Each row holds one of 11 crystals that contain oxygen. The columns give shear modulus, minimum optical phonon frequency, maximum zone-centre phonon frequency without LO shift and transverse speed of sound. The values come from calculations with LAK in VASP.

\begin{tabular}{lrrrrr}
\hline
crystal & structure & shear modulus (GPa) & min. optical phonon at Γ (cm⁻¹) & max. phonon at Γ, no LO shift (cm⁻¹) & transverse speed of sound (km/s) \\
\hline
BeTeO4 & I-4 & 18.4 & 157 & 848.29 & 2.22 \\
BeSeO4 & I-4 & 29.2 & 181 & 892.53 & 2.99 \\
YNbO4 & Cmmm & 80.4 & -249 & 784.00 & 4.00 \\
PbZrO3 & cubic perovskite & 83.9 & -130 & 524.02 & 3.28 \\
TiGeO3 & cubic perovskite & 90.7 & -249 & 555.87 & 4.39 \\
SnPbO3 & cubic perovskite & 92.0 & -104 & 662.38 & 3.20 \\
Zr3GeO8 & P-43m & 95.1 & 144 & 762.56 & 4.02 \\
HfPbO3 & cubic perovskite & 95.2 & -109 & 551.75 & 3.07 \\
SrZrO3 & cubic perovskite & 95.2 & -55 & 545.49 & 4.29 \\
SrTiO3 & cubic perovskite & 111.8 & -98 & 536.13 & 4.74 \\
HfSi2GeO8 & Immm & 143.8 & 75 & 937.97 & 4.76 \\
\hline
\end{tabular}

At 143.8 GPa, HfSi2GeO8 has the highest shear modulus in the table. At the other end stands BeTeO4, with 18.4 GPa. Crystals with a higher shear modulus mostly have a higher transverse speed of sound as well. The rule has exceptions. Compare HfPbO3 with TiGeO3. The shear modulus of HfPbO3 is higher: 95.2 GPa against 90.7 GPa. The transverse speed of sound of HfPbO3 is lower: 3.07 km/s against 4.39 km/s. The comparison of SnPbO3 with YNbO4 gives one more exception. The shear modulus is 92.0 GPa for SnPbO3 and 80.4 GPa for YNbO4, so SnPbO3 has the higher value. The transverse speed of sound is 3.20 km/s for SnPbO3 and 4.00 km/s for YNbO4, which makes it lower for SnPbO3. The 3 crystals that contain germanium have a mean shear modulus of 109.9 GPa. For the others the mean is 75.8 GPa. The shear modulus hardly separates TiGeO3 (90.7 GPa) from SnPbO3 (92.0 GPa). The transverse speed of sound does, at 4.39 km/s against 3.20 km/s.

In this table, a phonon frequency below zero is an imaginary frequency. The structure in this form is then not stable.